Calculated maximum atomic spin moment and maximum gap near the Fermi level of point defects in crystals that contain oxygen

We list below the maximum atomic spin moment and maximum gap near the Fermi level of 11 point defects in crystals that contain oxygen. None of these numbers is measured: all come from HSE06 calculations run in VASP. We did not relax the structures with the same method: that step had already been done with r2SCAN.

| crystal | crystal structure | defect | max. spin moment of an atom (μB) | max. gap near the Fermi level (eV) |
|---|---|---|---|---|
| MnH4Cl2O2 | C2/m | S-doped, cell of 36 atoms | 4.6 | 2.047 |
| LiCrO2 | R-3m | F-doped, cell of 28 atoms | 3.1 | 2.644 |
| MnSe2O6 | P2_1/c | 12.5% Sb | 3.0 | 1.789 |
| CrClO | – | 12.5% N, sheet | 2.9 | 1.765 |
| CrGaO3 | R3c | Ga-on-Cr antisite, cell of 40 atoms | 2.9 | 4.397 |
| MgVO2 | C2/m | Sr-doped, cell of 32 atoms | 2.6 | 2.520 |
| HfO2 | P2_1/c | Mo-doped, cell of 24 atoms | 1.7 | 3.135 |
| WO3 | P4/ncc | Rh-doped, cell of 32 atoms | 1.2 | 0.507 |
| BaTiO3 | Amm2 | Ba vacancy, cell of 29 atoms | 0.6 | 2.508 |
| HfSiO4 | I4_1/amd | Na-doped, cell of 36 atoms | 0.4 | 4.431 |
| Ta2O5 | Pmmn | 25% Zr | 0.3 | 2.238 |

If we sort the crystals by maximum gap near the Fermi level, their maximum atomic spin moment follows no clear pattern. Of all the crystals in the table, Na-doped HfSiO4 has the largest maximum gap near the Fermi level, 4.431 eV, and Rh-doped WO3 the smallest, 0.507 eV.